The data set covers 11 single layers. For each of them the table gives the energy above the bulk, mean nearest-neighbour distance and in-plane Young's modulus, calculated with PET-OMat-S+D3(BJ) in UPET.

| crystal | energy above the bulk (J/m²) | mean nearest-neighbour distance (Å) | in-plane Young's modulus (N/m) |
|---|---|---|---|
| PbI2 | 0.19 | 3.245 | 13.48 |
| CdI2 | 0.21 | 3.007 | 23.51 |
| BiSbTe3 | 0.39 | 3.048 | 44.60 |
| In2SeS | 0.31 | 2.601 | 47.33 |
| GaTe | 0.31 | 2.563 | 57.40 |
| GeSeS | 0.33 | 2.478 | 61.76 |
| Y2Se3 | 0.32 | 2.796 | 67.01 |
| GaSe | 0.30 | 2.464 | 67.26 |
| WMoTe4 | 0.58 | 2.722 | 79.29 |
| WMoSe4 | 0.55 | 2.533 | 102.47 |
| WMoS4 | 0.49 | 2.404 | 128.23 |

I see a tendency for crystals with a higher in-plane Young's modulus to have a smaller mean nearest-neighbour distance, with some exceptions. Against this tendency, the mean nearest-neighbour distance of WMoTe4 (2.722 Å) is larger than that of GeSeS (2.478 Å), although WMoTe4 has a higher in-plane Young's modulus (79.29 N/m against 61.76 N/m).

Y2Se3 and In2SeS also go against the tendency. Y2Se3 has the higher in-plane Young's modulus (67.01 N/m against 47.33 N/m), yet its mean nearest-neighbour distance of 2.796 Å is larger than that of In2SeS, which is 2.601 Å. For the 3 crystals that contain molybdenum, the in-plane Young's modulus averages 103.33 N/m, against 47.79 N/m for the remaining ones. The in-plane Young's modulus is highest for WMoS4, at 128.23 N/m, and lowest for PbI2, at 13.48 N/m.